The table below lists the lattice parameter a, bulk modulus and lattice parameter b of 11 crystals of space group Immm that contain nitrogen, all calculated with MACE-MPA-0 in MACE.

```
crystal      a (Å)  bulk modulus (GPa)  b (Å)
Y2Sc5N7     3.2764               184.5  4.656
Hf2TeN2     3.7235                88.8  4.048
La3Sn2N3O4  4.0806               149.8  4.101
Th2FeN3     3.5564               180.8  3.772
Hf2SeN2     3.5762               104.5  4.131
Ti5C2N3     3.0348               280.5  4.271
Ti4VCN4     2.9968               275.7  4.213
NbCr2N3     3.0019               229.3  4.256
Ti3CN2      3.0170               285.0  4.254
Y3In2N5     3.4328               153.3  4.902
Th2ZnN3     3.4796               143.0  3.791
```

The highest bulk modulus in the table belongs to Ti3CN2 (285.0 GPa), the lowest to Hf2TeN2 (88.8 GPa). Crystals with a higher bulk modulus tend to have a smaller lattice parameter a, though the rule is not without exceptions. La3Sn2N3O4 is an exception: its bulk modulus is higher than that of Hf2SeN2 (149.8 GPa against 104.5 GPa), yet its lattice parameter a is larger, 4.0806 Å against 3.5762 Å. Averaged over the 3 crystals that contain titanium, the bulk modulus comes to 280.4 GPa, compared with 154.2 GPa for the rest.